# Volume per atom, formation energy and band gap for a set of crystals that contain antimony

This table holds calculated volume per atom, formation energy and band gap for 10 crystals that contain antimony. The method is vdW-DF3-opt2, the program Quantum ESPRESSO. The mean atomic mass needs no calculation beyond the formula. Such calculations leave open whether all of these crystals can be made. Several exist only on paper.

| crystal | mean atomic mass (u) | volume per atom (Å³) | formation energy (eV/atom) | band gap (eV) |
|---|---|---|---|---|
| InSb (wurtzite) | 118 | 35.5 | −0.0636 | 0.00 |
| Al3Ga2InSb6 (P3m1) | 89 | 30.4 | −0.1227 | 0.00 |
| Ga2In4Sb3As3 (P3m1) | 99 | 30.2 | −0.1137 | 0.00 |
| ZnSiBiSb (I2_12_12_1) | 106 | 29.1 | 0.1504 | 0.00 |
| BaCaLi2Sb2 (P-3m1) | 72 | 27.3 | −1.0081 | 0.30 |
| ZnSiSbAs (I2_12_12_1) | 73 | 24.6 | −0.0256 | 0.25 |
| AlGaSbP (P3m1) | 62 | 24.6 | −0.2789 | 0.23 |
| ZnSiSbP (I2_12_12_1) | 62 | 23.0 | −0.0602 | 0.40 |
| Al3B3Sb2PN3 (P31m) | 36 | 13.5 | −0.4529 | 0.00 |
| Al3B3SbP2N3 (P31m) | 28 | 12.4 | −0.6561 | 0.57 |

- The 3 crystals that contain indium have a mean band gap of 0.00 eV, the others one of 0.25 eV.
- In most cases, the crystals with the larger band gap have the smaller volume per atom.
- Compare BaCaLi2Sb2 with Al3B3Sb2PN3: band gap 0.30 eV against 0.00 eV, volume per atom 27.3 Å³ against 13.5 Å³. The band gap of BaCaLi2Sb2 is larger, and still its volume per atom is larger.